### Crystals of four elements compared by density, elastic constant C12 and elastic constant C13

This table collects 10 crystals of four elements together with their density, elastic constant C12 and elastic constant C13. The values come from calculations with SevenNet-0, run in SevenNet.

```
crystal     structure  density (g/cm³)  C12 (GPa)  C13 (GPa)
Ti2Cr2SiC3       P3m1              5.2      380.0     182.92
CoNiSiGe         P4mm              7.4      177.8     143.03
Sc2AlInN4      P4/mmm              5.3      140.2     127.93
Ti4Cr2CN        P-3m1              5.3      147.1     116.16
Ce2NbVO8          I-4              5.8      181.4      69.75
Zn2GaAgS4       I-42m              4.3       54.6      52.97
Al2GaIn2P5        R3m              3.7       50.5      47.04
Mn5HgSe2S4       P3m1              4.3       45.4      39.72
LaNbSn2O6         R-3              5.9       98.9      34.88
CeZnCuO4         I4mm              6.4      127.7      -4.16
```

The highest elastic constant C13 belongs to Ti2Cr2SiC3 (182.92 GPa), and the lowest to CeZnCuO4 (-4.16 GPa). As a general tendency, the elastic constant C12 is higher where the elastic constant C13 is higher. Here is one case that does not fit: the elastic constant C13 is 47.04 GPa for Al2GaIn2P5 and -4.16 GPa for CeZnCuO4, while the elastic constant C12 is 50.5 GPa for Al2GaIn2P5 and 127.7 GPa for CeZnCuO4, so Al2GaIn2P5 has the lower elastic constant C12 of the two. A further exception shows up when we compare Sc2AlInN4 with Ce2NbVO8. Even though Sc2AlInN4 has the higher elastic constant C13 of the two (127.93 GPa versus 69.75 GPa), the elastic constant C12 of Sc2AlInN4 is lower, with 140.2 GPa while Ce2NbVO8 reaches 181.4 GPa. On average, the elastic constant C13 is 33.49 GPa for the 3 crystals that contain oxygen and 101.40 GPa for the remaining ones.